# Crystals that contain lanthanum: elastic constant C33, transverse speed of sound and shear modulus

We calculated the elastic constant C33, transverse speed of sound and shear modulus for 10 crystals that contain lanthanum, using SevenNet-l3i5 in SevenNet 0.13.0, and collected the results in the table that follows.

```
crystal              C33 (GPa)  transverse speed of sound (km/s)  shear modulus (GPa)
LaAl2B (P6_222)           69.0                             1.968                   18
KLaHf2O6 (P4/mmm)        341.7                             3.438                   88
La3Al2RuO9 (P4/mmm)      277.9                             3.125                   66
LaTiAsO6 (P312)          175.4                             3.223                   53
RbLaHf2O6 (P4/mmm)       344.8                             3.369                   90
LaAuPb (P6_3mc)           62.9                             1.264                   17
NaLaHf2O6 (P4/mmm)       338.5                             3.302                   80
La2ScO2 (I4/mmm)          38.1                             2.051                   18
LaTaTe2O2 (R-3m)         178.2                             1.891                   29
KLaSn2O6 (P4/mmm)        279.9                             3.641                   81
```

The shear modulus and the transverse speed of sound go the same way on the whole, in that the higher the one, the higher the other, as a rule rather than without fail. An exception is RbLaHf2O6: its shear modulus is higher than that of KLaSn2O6 (90 GPa against 81 GPa), yet its transverse speed of sound is lower (3.369 km/s against 3.641 km/s).

KLaSn2O6 comes out with the highest transverse speed of sound in the table, 3.641 km/s, while LaAuPb has the lowest, 1.264 km/s. Take NaLaHf2O6 3.302 km/s, KLaHf2O6 3.438 km/s, RbLaHf2O6 3.369 km/s: only one element changes, down its group, but the transverse speed of sound neither climbs nor drops all the way through.